**Calculated change in volume per atom, density of states near the Fermi level and distance to the site's neighbours of point defects in crystals that contain zirconium**

This table gives calculated change in volume per atom, density of states near the Fermi level and distance to the site's neighbours for 14 point defects in crystals that contain zirconium. The calculations used PBE and were run in GPAW.

```
crystal     crystal structure                      defect  change in volume (%)  DOS within 0.4 eV of the Fermi level (states/eV per atom)  mean distance to neighbours (Å)
ZrHfMo4                 F-43m                    6.25% Cr                  -1.1                                                      0.635                             2.63
ZrZnP                   P-62m   S-doped, cell of 27 atoms                   0.5                                                      0.589                             2.73
ZrHfAs2                 P-6m2                      25% Sb                   5.6                                                      0.502                             2.89
ZrGa6W                   C2/m                    16.7% Ge                   1.5                                                      0.441                             2.86
Zr3Cu4Si2               P-62m                      25% As                   0.6                                                      0.427                             2.53
Zr2BC                    R-3m  Hf-doped, cell of 28 atoms                  -0.2                                                      0.389                             2.39
ZrTiSi2Ge2                 P2                      25% Hf                   1.5                                                      0.352                             2.85
ZrNb2C3                 P-3m1                     16.7% O                   0.3                                                      0.342                             2.39
Zr2HfTiN4                Cmmm                       25% C                   1.7                                                      0.323                             2.25
ZrTaC2                   R-3m                       25% W                  -1.1                                                      0.303                             2.23
ZrTa5C6                 P-3m1                    6.67% Sc                   0.3                                                      0.293                             2.28
ZrTa2C3                 P-3m1                     8.33% B                   0.7                                                      0.287                             2.27
ZrHfCN                   P3m1                       25% W                  -2.8                                                      0.265                             2.23
ZrZn4As2P2             P4/mmm                      25% Ge                  -0.7                                                      0.217                             2.62
```

There is a general tendency for the density of states near the Fermi level to be higher when the distance to the site's neighbours is larger. Against this tendency, the density of states near the Fermi level of ZrZn4As2P2 with 25% Ge is lower than that of Zr2HfTiN4 with 25% C, 0.217 states/eV per atom as opposed to 0.323 states/eV per atom, even though ZrZn4As2P2 with 25% Ge has the larger distance to the site's neighbours of the two (2.62 Å as opposed to 2.25 Å). Among these crystals, ZrHfMo4 with 6.25% Cr shows the highest density of states near the Fermi level (0.635 states/eV per atom), while ZrZn4As2P2 with 25% Ge shows the lowest (0.217 states/eV per atom).